# Crystals of the WC type: degree of spin polarisation near the Fermi level, net spin moment per atom and Fermi velocity

Calculations with LDA (VWN) in FLEUR gave the degree of spin polarisation near the Fermi level, net spin moment per atom and Fermi velocity shown here for 9 crystals of the WC type. The calculations used structures previously relaxed with PBEsol.

```
crystal  degree of spin polarisation (%)  net moment per atom (μB)  mean Fermi velocity (×10⁵ m/s)
CoNi                               70.10                     1.148                           3.099
CoRh                                9.82                     1.073                           3.097
CoCu                               67.24                     0.751                           2.867
NiPt                               73.03                     0.520                           2.422
NiPd                               80.76                     0.520                           2.033
HfV                                34.95                     0.505                           2.273
TaCo                               12.35                     0.297                           2.745
NbCo                                6.83                     0.267                           3.184
AlCo                                5.18                     0.259                           4.189
```

Crystals with a higher degree of spin polarisation near the Fermi level tend to have a lower Fermi velocity. The tendency does not hold in every case. Compare CoNi and TaCo: the former has the higher degree of spin polarisation near the Fermi level (70.10 % against 12.35 %), but its Fermi velocity is higher (3.099 ×10⁵ m/s against 2.745 ×10⁵ m/s). Mean degree of spin polarisation near the Fermi level: 74.63 % for the 3 crystals that contain nickel, 22.73 % for the rest.